We calculated the density and lattice parameter a for 8 crystals of space group P-42m that contain tin with PBEsol in GPAW, and the results are listed below.

```
crystal        density (g/cm³)  a (Å)
Si5Sn2Pb                  4.76  5.896
Si14GeSn                  2.89  5.520
Ga2Au4Sn4BiSb            10.02  6.601
LiMgPdSn                  6.33  6.502
Si6SnC                    3.34  5.339
Si5SnC2                   3.76  4.414
Si5GeSn2                  3.95  5.729
Si5Sn2C                   4.04  5.350
```

Crystals with a higher density mostly have a larger lattice parameter a as well. Here is one case that does not fit: the density is 3.76 g/cm³ for Si5SnC2 and 2.89 g/cm³ for Si14GeSn, while the lattice parameter a is 4.414 Å for Si5SnC2 and 5.520 Å for Si14GeSn, so Si5SnC2 has the smaller lattice parameter a of the two. The density runs from 2.89 g/cm³ for Si14GeSn up to 10.02 g/cm³ for Ga2Au4Sn4BiSb.